**Minimum direct gaps for crystals that contain indium**

The minimum direct gaps of 13 crystals that contain indium were calculated with HSE12s in VASP and are listed below. The geometries used here come from a relaxation with r2SCAN. The mean atomic mass is not a calculated result. It follows from the formula.

| crystal | minimum direct gap (eV) | mean atomic mass (u) |
|---|---|---|
| Ga2In2AsP3 (R3m) | 1.4 | 67 |
| CuInS2 (P-4m2) | 1.4 | 61 |
| InN (wurtzite) | 0.8 | 64 |
| La2AlInO6 (R-3) | 6.3 | 52 |
| In4Cu2AsPSe4 (C222) | 0.8 | 84 |
| InCuSe2 (P-4m2) | 0.9 | 84 |
| InCuTe2 (P-4m2) | 0.9 | 108 |
| GaInAsN (Pmc2_1) | 0.4 | 68 |
| InSb (wurtzite) | 0.3 | 118 |
| ZnIn4P4S (R3m) | 1.4 | 68 |
| InSb (zinc blende) | 0.4 | 118 |
| AlGaIn2N4 (P3m1) | 1.7 | 48 |
| In3AsP2 (Imm2) | 1.1 | 80 |

The minimum direct gap tends to be smaller where the mean atomic mass is higher. Counterexample: InCuTe2 and GaInAsN. Mean atomic mass: 108 u and 68 u. Minimum direct gap: 0.9 eV and 0.4 eV. So InCuTe2 has the higher mean atomic mass and yet the larger minimum direct gap. The minimum direct gap is largest for La2AlInO6 (6.3 eV) and smallest for InSb (wurtzite) (0.3 eV).